Crystals that contain oxygen: mean nearest-neighbour distance and band gap

Computed with BLYP (SIESTA): mean nearest-neighbour distance and band gap for 12 crystals that contain oxygen. The mean atomic mass is not a computed result, it follows from the formula.

| crystal | structure | mean nearest-neighbour distance (Å) | band gap (eV) | mean atomic mass (u) |
|---|---|---|---|---|
| VO2 | P4_2/mnm | 1.941 | 0.0 | 28 |
| HfO2 | fluorite | 2.226 | 3.7 | 70 |
| HgBiO2 | P6_3/mmc | 2.325 | 0.0 | 110 |
| NaTaO3 | P4/mbm | 2.121 | 2.2 | 50 |
| BaCaTi2O6 | P4/mmm | 2.144 | 1.7 | 37 |
| ZrHfTi2O8 | P2 | 1.979 | 2.7 | 41 |
| KNaTaNbO6 | R3 | 2.093 | 2.2 | 43 |
| TaNbO5 | Pm | 1.954 | 1.5 | 51 |
| V2O5 | C2/c | 1.717 | 1.3 | 26 |
| BaTiO3 | P4mm | 2.099 | 1.7 | 47 |
| BaCaHf2O6 | P4/mmm | 2.256 | 3.5 | 63 |
| ZrO | P-62m | 2.215 | 0.0 | 54 |

HgBiO2 tops the table in mean nearest-neighbour distance with 2.325 Å, while V2O5 sits at the bottom with 1.717 Å. The mean atomic mass and the mean nearest-neighbour distance tend to move together: higher mean atomic mass, larger mean nearest-neighbour distance. TaNbO5 and BaCaTi2O6 go against this: TaNbO5 has the higher mean atomic mass (51 u vs 37 u), yet its mean nearest-neighbour distance is smaller (1.954 Å vs 2.144 Å).